**Formation energy and density for a set of crystals that contain antimony**

With r2SCAN in the unnamed code, the formation energy and density were calculated for 11 crystals that contain antimony. The table collects the results. No calculation is needed for the mean atomic mass, which follows from the formula alone.

```
crystal        structure  formation energy (eV/atom)  mean atomic mass (u)  density (g/cm³)
Cu3SbTe4           I-42m                      −0.090                   103             6.12
In6SbAs2P3          P31m                      −0.327                    88             5.19
AlGa6InSb6As2       Imm2                      −0.238                    90             5.30
Mg3Sb2             Pn-3m                      −0.388                    63             3.62
GeBiSbTe4          I-4m2                      −0.019                   131             6.65
Ga5Sb3As2           Imm2                      −0.301                    86             5.45
Cd2Ge2Sb3P            C2                      −0.034                    96             5.48
GaHgSbTe             R3m                      −0.207                   130             6.76
AlGa2SbAs2            Pm                      −0.398                    73             4.89
Ga2BiSb              R3m                      −0.121                   118             6.42
GeSb                Pmna                       0.335                    97             6.66
```

Crystals with a higher formation energy mostly have a higher density as well, though the rule does not hold for every pair. For Cd2Ge2Sb3P and GaHgSbTe the tendency is reversed: formation energy −0.034 eV/atom against −0.207 eV/atom, density 5.48 g/cm³ against 6.76 g/cm³, so Cd2Ge2Sb3P has the higher formation energy but the lower density. Averaged over the 3 crystals that contain germanium, the formation energy is 0.094 eV/atom, against −0.259 eV/atom for the rest.